### Data brief: distance to the site's neighbours and change in volume per atom of point defects in crystals that contain oxygen

The table lists distance to the site's neighbours and change in volume per atom for 11 point defects in crystals that contain oxygen. All values were calculated with PBE in Quantum ESPRESSO.

```
crystal    crystal structure                                                               defect  mean distance to neighbours (Å)  change in volume (%)
MgZnO2                 P-4m2                                           In-doped, cell of 32 atoms                            2.116                 2.699
AlInO3                   R32                                                               25% Cd                            2.298                 5.891
BaTiO3                  Amm2                                                             16.7% Cl                            2.454                10.282
WO3                     Im-3                                           Mo-doped, cell of 32 atoms                            1.912                -0.272
ScInCu2O4              P-3m1                                                               25% Mg                            1.975                 1.894
Li2IrReO6                R-3                                                               25% Zn                            1.933                 1.981
SnO2                  rutile                       12.5% F, +3% biaxial strain in the (001) plane                            2.271                 3.344
Ta3NbO10                Pmm2                                           Re-doped, cell of 28 atoms                            2.113                 0.441
ZrO2                    Ccce  Nb-doped, +1.5% biaxial strain in the (110) plane, cell of 24 atoms                            2.020                -0.374
VCrO3                    R32                                           Ni-doped, cell of 40 atoms                            2.073                -0.084
LaGaO3                  R-3c                                                              16.7% F                            2.374                11.372
```

The distance to the site's neighbours spans from 1.912 Å for Mo-doped WO3 to 2.454 Å for BaTiO3 with 16.7% Cl. Sorting by change in volume per atom roughly sorts by distance to the site's neighbours too. The crystals with a larger change in volume per atom mostly show a larger distance to the site's neighbours. Not every pair fits. For Li2IrReO6 with 25% Zn, the change in volume per atom is 1.981 %, larger than the -0.084 % of Ni-doped VCrO3. Its distance to the site's neighbours of 1.933 Å is smaller than the 2.073 Å of Ni-doped VCrO3.